# Calculated electron affinity and mean nearest-neighbour distance of films with (100) faces that contain selenium

This table brings together 7 films with (100) faces that contain selenium and reports their electron affinity and mean nearest-neighbour distance, which we compute with r2SCAN in the unnamed plane-wave code.

```json
[
  {"crystal": "Mg2ZnSe2S(100)", "crystal structure": "Cmc2_1", "film": "18.5 Å", "electron affinity (eV)": 3.095, "mean nearest-neighbour distance (Å)": 2.43},
  {"crystal": "Cd3SeS2(100)", "crystal structure": "Imm2", "film": "4.2 Å", "electron affinity (eV)": 3.716, "mean nearest-neighbour distance (Å)": 2.48},
  {"crystal": "InAgSe2(100)", "crystal structure": "P4/nmm", "film": "3.9 Å", "electron affinity (eV)": 4.428, "mean nearest-neighbour distance (Å)": 2.56},
  {"crystal": "Ga2AgAsSe2(100)", "crystal structure": "I-4m2", "film": "8.0 Å", "electron affinity (eV)": 4.539, "mean nearest-neighbour distance (Å)": 2.43},
  {"crystal": "Hf2Ti2SeO7(100)", "crystal structure": "–", "film": "12 Å, Se at the surface", "electron affinity (eV)": 4.705, "mean nearest-neighbour distance (Å)": 1.96},
  {"crystal": "PbSe2(100)", "crystal structure": "I4/mcm", "film": "6.4 Å", "electron affinity (eV)": 4.912, "mean nearest-neighbour distance (Å)": 2.60},
  {"crystal": "Mg2ZnCdSe4(100)", "crystal structure": "I-42m", "film": "8.9 Å", "electron affinity (eV)": 5.513, "mean nearest-neighbour distance (Å)": 2.44}
]
```

We find no clear connection between the electron affinity and the mean nearest-neighbour distance among these crystals.